Calculations with PET-OMat-S in UPET give the maximum zone-centre phonon frequency without LO shift and volume per atom of 10 crystals of space group Fm-3m. The table collects the results. Unlike the other columns, the mean atomic mass requires no calculation. The formula determines it.

| crystal | max. phonon at Γ, no LO shift (cm⁻¹) | mean atomic mass (u) | volume per atom (Å³) |
|---|---|---|---|
| CoCu3 | 245.89 | 62 | 11.60 |
| ZrFePb2O6 | 680.41 | 66 | 13.49 |
| Pr2TiCdO6 | 814.09 | 54 | 13.59 |
| Ru3Si | 228.70 | 83 | 13.65 |
| BaSrHf2O6 | 814.48 | 68 | 14.51 |
| HfTaF6 | 533.85 | 59 | 18.55 |
| Hg6Mo | 135.66 | 186 | 22.98 |
| Rb2TeBr6 | 185.86 | 86 | 38.27 |
| Cs2SnBr6 | 195.60 | 96 | 39.84 |
| Rb2TeI6 | 154.06 | 118 | 47.34 |

Crystals with a higher maximum zone-centre phonon frequency without LO shift tend to have a lower mean atomic mass. The rule is not strict. Compare BaSrHf2O6 and HfTaF6. The maximum zone-centre phonon frequency without LO shift of BaSrHf2O6 is higher, at 814.48 cm⁻¹ against 533.85 cm⁻¹. Yet its mean atomic mass is higher: 68 u against 59 u.

The mean maximum zone-centre phonon frequency without LO shift is 769.66 cm⁻¹ among the 3 crystals that contain oxygen. It is 239.95 cm⁻¹ among all other entries. Among these crystals, the maximum zone-centre phonon frequency without LO shift of BaSrHf2O6 is highest, namely 814.48 cm⁻¹. That of Hg6Mo is lowest, namely 135.66 cm⁻¹. Such calculations do not settle whether these crystals can all be made. Some have only been described on paper.